The elastic constant C44, mean nearest-neighbour distance and elastic constant C12 of crystals of space group P6_3mc from calculation

The table lists the elastic constant C44, mean nearest-neighbour distance and elastic constant C12 of 13 crystals of space group P6_3mc, calculated with PET-OMat-S in UPET.

```
crystal,C44 (GPa),mean nearest-neighbour distance (Å),C12 (GPa)
Cs6ZnSe4,8.47,3.149,9.27
KSnAs,13.21,2.953,17.30
SiPb3,7.70,2.797,23.11
Ga4SbAs3,28.44,2.519,33.81
Zn2CdSe3,19.24,2.516,37.13
SiGe,47.77,2.418,42.22
Al4As3P,35.87,2.423,45.63
HfTaFe4,59.24,2.548,52.85
VInC2,31.72,1.962,128.50
VGaC2,33.92,1.927,136.04
VAlC2,68.54,1.915,159.86
RuBC,8.38,1.820,174.35
ZrTiC2,89.05,2.052,189.21
```

A higher elastic constant C12 was, as a rule, accompanied by a smaller mean nearest-neighbour distance. Against this tendency, the elastic constant C12 of HfTaFe4 (52.85 GPa) exceeded that of Zn2CdSe3 (37.13 GPa), while the mean nearest-neighbour distance of HfTaFe4, at 2.548 Å, was larger than that of Zn2CdSe3, at 2.516 Å. Along the series VAlC2 159.86 GPa, VGaC2 136.04 GPa, VInC2 128.50 GPa, in which one element was replaced by the next one down its group, the elastic constant C12 fell at every step. The elastic constant C12 ranged from 9.27 GPa for Cs6ZnSe4 to 189.21 GPa for ZrTiC2.